Results for crystals of space group R-3m that contain mercury: maximum zone-centre phonon frequency without LO shift and elastic constant C11

The following table holds maximum zone-centre phonon frequency without LO shift and elastic constant C11 of 21 crystals of space group R-3m that contain mercury, as computed with MACE-MPA-0 in MACE.

```
crystal     max. phonon at Γ, no LO shift (cm⁻¹)  C11 (GPa)
Ca2HgB2O6                                1177.37        138
Sr2HgB2O6                                1150.12        168
Ba2HgB2O6                                1113.89        114
HgPb2B2O6                                1110.18        137
Ga2HgPb2O6                                675.69         99
Mg4HgO5                                   580.75        262
Mg5Hg2O7                                  550.82        231
ZrHgN2                                    526.62        253
Li4HgP2                                   356.46         77
CaLi4HgSn2                                317.72         65
Al4NiHg                                   300.50        137
Hg2SeS                                    173.68         84
HgSnS2                                    166.32         76
HgPb3Se4                                  155.04         20
HgSn3Se4                                  142.98         60
Y4GaAgHg2                                 127.49        102
HgPbSe2                                   125.67         60
Y4CdAgHg2                                 120.92        102
LuYHg6                                    113.36         81
Hg2AsBr                                   106.79         55
Hg2BiBr                                    63.67         30
```

The maximum zone-centre phonon frequency without LO shift spans from 63.67 cm⁻¹ for Hg2BiBr to 1177.37 cm⁻¹ for Ca2HgB2O6. The elastic constant C11 and the maximum zone-centre phonon frequency without LO shift tend to rise together here: a higher elastic constant C11 usually comes with a higher maximum zone-centre phonon frequency without LO shift.

Compare Y4CdAgHg2 with CaLi4HgSn2: the elastic constant C11 of Y4CdAgHg2 is higher (102 GPa against 65 GPa), and still its maximum zone-centre phonon frequency without LO shift is lower, at 120.92 cm⁻¹ against 317.72 cm⁻¹. Down one group of the periodic table the maximum zone-centre phonon frequency without LO shift decreases step by step: Ca2HgB2O6 1177.37 cm⁻¹, Sr2HgB2O6 1150.12 cm⁻¹, Ba2HgB2O6 1113.89 cm⁻¹. Whether each of these crystals can actually be made does not follow from the calculations, and some are known only on paper.